The table holds calculated band gap, ionisation energy and electron affinity. It covers 17 films that contain arsenic. The method is HSE06@PBE, and the program is GPAW. Geometries were taken from a PBE relaxation done beforehand.

\begin{tabular}{lrrrrr}
\hline
crystal & crystal structure & film & band gap (eV) & ionisation energy (eV) & electron affinity (eV) \\
\hline
LiBeAs(100) & P4/nmm & 7.5 Å & 1.94 & 4.5 & 2.52 \\
Al4As3F3(010) & Cm & 4.0 Å & 3.12 & 6.4 & 3.25 \\
AlInAsP(11-20) & R3m & 4.1 Å & 2.63 & 6.0 & 3.36 \\
AlAs(110) & zinc blende & 4.1 Å & 2.66 & 6.1 & 3.41 \\
Al4GaAs5(100) & Imm2 & 4.1 Å & 2.57 & 6.0 & 3.42 \\
Ga2In3As2P3(010) & Cm & 8.3 Å & 1.78 & 5.5 & 3.72 \\
Ga5InAs3P3(10-10) & P31m & 18.1 Å & 1.59 & 5.3 & 3.73 \\
ZnAs(001) & Pbca & 7.6 Å & 1.39 & 5.1 & 3.75 \\
Ga3As2P(010) & Imm2 & 18.0 Å & 1.58 & 5.3 & 3.76 \\
GaAlAs2(11-20) & R3m & 8.1 Å & 1.74 & 5.5 & 3.78 \\
Li3Be5Ag2As5(100) & – & 9 Å, Ag at the surface & 1.04 & 4.8 & 3.79 \\
Al5Ga5In5Sb6As9(010) & – & 10 Å, Sb at the surface & 0.86 & 4.7 & 3.83 \\
Al3Ga3Sb3As2P(10-10) & P31m & 12.5 Å & 1.14 & 5.0 & 3.85 \\
AlGaInAs3(010) & Imm2 & 10.4 Å & 1.42 & 5.3 & 3.90 \\
Al4GaAsP4(010) & Cm & 7.9 Å & 2.09 & 6.1 & 3.97 \\
MgSnAs2(110) & I-42d & 8.7 Å & 1.45 & 5.5 & 4.09 \\
AlGaSbAs(010) & Cm & 6.3 Å & 1.16 & 5.4 & 4.28 \\
\hline
\end{tabular}

The electron affinities mostly run against the band gaps. A crystal with a larger band gap usually has a smaller electron affinity. Al4GaAsP4(010) and ZnAs(001) are one exception to this. The band gap of Al4GaAsP4(010) is larger (2.09 eV against 1.39 eV). Its electron affinity is larger (3.97 eV against 3.75 eV). MgSnAs2(110) and Li3Be5Ag2As5(100) likewise break the pattern. The band gap is larger for MgSnAs2(110) (1.45 eV) than for Li3Be5Ag2As5(100) (1.04 eV). The electron affinity of MgSnAs2(110) (4.09 eV) is still larger than that of Li3Be5Ag2As5(100) (3.79 eV).